For this screening we calculated the defect formation energy and maximum shift of a host atom of 14 point defects in crystals that contain indium using PBEsol as implemented in VASP, and the results are collected in the table.

| crystal | crystal structure | defect | defect formation energy (eV) | max. shift of a host atom (Å) |
|---|---|---|---|---|
| ScAlInN3 | P3m1 | N vacancy (next to 3 Al and 3 In), cell of 23 atoms | 2.63 | 0.144 |
| GaIn3N4 | P3m1 | In-on-Ga antisite, cell of 32 atoms | 0.72 | 0.152 |
| ZnIn2Se4 | I-4 | In-on-Zn antisite, cell of 35 atoms | 0.97 | 0.167 |
| InCuSe2 | P-4m2 | Cu interstitial, cell of 33 atoms | 1.63 | 0.204 |
| GaInN2 | Pmc2_1 | Ga vacancy, cell of 31 atoms | 7.58 | 0.299 |
| Al4GaInN6 | P3m1 | Al vacancy (site 2 of 4), cell of 35 atoms | 9.40 | 0.332 |
| ScInCu2O4 | R-3m | O interstitial, cell of 33 atoms | −0.49 | 0.353 |
| Al2InN3 | P3m1 | N vacancy (site 3 of 6), cell of 47 atoms | 1.44 | 0.386 |
| GaInAs2 | Cm | As vacancy (site 6 of 6), cell of 23 atoms | 1.91 | 0.545 |
| InTe | rock salt | O interstitial, cell of 33 atoms | −0.75 | 0.576 |
| GaIn3S6 | R3 | In interstitial, cell of 31 atoms | 1.29 | 0.586 |
| YSc2InN4 | Pmmm | N interstitial, cell of 33 atoms | 2.23 | 0.641 |
| Al2GaInSb4 | Pmm2 | Sb vacancy (next to 2 Al and 2 In), cell of 31 atoms | 2.53 | 0.719 |
| InN | wurtzite | C interstitial, cell of 37 atoms | 4.21 | 0.902 |

Sorting by defect formation energy leaves the maximum shift of a host atom without a clear pattern. Defect energies are for neutral defects, with atoms exchanged with the pure elements.